Densities for a set of crystals of two elements

For 13 crystals of two elements, the densities were calculated with LAK in VASP 6.6.1 and collected in the table below. The mean atomic mass in the table was not a result of the calculations but followed from the formula.

| crystal | structure | density (g/cm³) | mean atomic mass (u) |
|---|---|---|---|
| GaP | wurtzite | 3.98 | 50 |
| GaN | wurtzite | 5.90 | 42 |
| LaH3 | Fm-3m | 5.26 | 35 |
| PbSe | rock salt | 7.52 | 143 |
| LiSi | Fd-3m | 2.08 | 18 |
| TaCo3 | Cu3Au type | 11.80 | 89 |
| ZnSe | zinc blende | 5.04 | 72 |
| NiTc | WC type | 9.90 | 78 |
| MgSi | Cmcm | 2.57 | 26 |
| PbTe | rock salt | 7.36 | 167 |
| ZrO | P4/mmm | 5.67 | 54 |
| FeSi2 | P4/mmm | 4.98 | 37 |
| EuS | rock salt | 5.78 | 92 |

Of all entries, TaCo3 had the highest density, at 11.80 g/cm³, and LiSi the lowest, at 2.08 g/cm³. A higher density tended to go with a higher mean atomic mass in this table.

An example that did not follow was GaN against ZnSe. The density was 5.90 g/cm³ for GaN and 5.04 g/cm³ for ZnSe, yet the mean atomic mass of GaN (42 u) was lower than that of ZnSe (72 u). The lower density of ZnSe comes entirely from the space its atoms occupy. Its volume per atom is 23.80 Å³, compared with 11.79 Å³ for GaN, and this more than offsets its heavier atoms. LaH3 compared with GaP is an exception too. Although the density of LaH3 is higher (5.26 g/cm³ against 3.98 g/cm³), its mean atomic mass is lower: 35 u against 50 u. Since density is the mean atomic mass divided by the volume per atom, GaP can be less dense than LaH3 despite its heavier atoms. Its atoms take up more room: 20.98 Å³ against 11.21 Å³.